### Band gap, mean nearest-neighbour distance, effective hole mass and effective electron mass for a set of crystals of space group Pnma

Calculations with r2SCAN in the unnamed plane-wave code gave the band gap, mean nearest-neighbour distance, effective hole mass and effective electron mass of the 9 crystals of space group Pnma in this table.

```
crystal,band gap (eV),mean nearest-neighbour distance (Å),hole mass (mₑ),electron mass (mₑ)
Ag2HIO,1.7,1.824,1.725,0.3
SrHgO2,0.8,2.287,0.690,0.4
CsBaBr3,5.0,3.300,1.816,0.4
CuAsS2,0.4,2.234,0.963,0.4
Ba2SnO4,3.5,2.122,1.410,0.4
Al2GeO4F2,5.2,1.781,2.120,0.5
LaInSe3,1.3,2.771,0.436,0.5
BiIO,2.4,2.481,0.795,0.5
Ca3GeS,0.9,2.797,0.864,1.0
```

Of these, Al2GeO4F2 has the largest band gap (5.2 eV) and CuAsS2 the smallest band gap (0.4 eV). Crystals with a larger effective hole mass mostly have a larger band gap. CuAsS2 breaks this tendency: its effective hole mass is larger than that of LaInSe3 (0.963 mₑ against 0.436 mₑ), yet its band gap is smaller (0.4 eV against 1.3 eV).